### Crystals that contain osmium: calculated mean nearest-neighbour distance and transverse speed of sound

Here we look at 6 crystals that contain osmium. Their mean nearest-neighbour distance and transverse speed of sound, given in the table, come from calculations with PBEsol carried out in VASP 6.6.1.

```
crystal            mean nearest-neighbour distance (Å)  transverse speed of sound (km/s)
Al2Os (I4/mmm)                                   2.603                              3.91
Os7Re (P-6m2)                                    2.670                              3.53
Ti3RuOs2 (P-3m1)                                 2.643                              3.31
ZrOs2 (P6_3/mmc)                                 2.696                              2.48
FeOs2Sn (Heusler)                                2.679                              2.47
ScOs2 (P6_3/mmc)                                 2.681                              2.18
```

As a rule, though not without exceptions, a higher transverse speed of sound goes together with a smaller mean nearest-neighbour distance in this table. Os7Re and Ti3RuOs2 go against this tendency. Os7Re has the higher transverse speed of sound (3.53 km/s against 3.31 km/s), yet its mean nearest-neighbour distance is larger: 2.670 Å against 2.643 Å.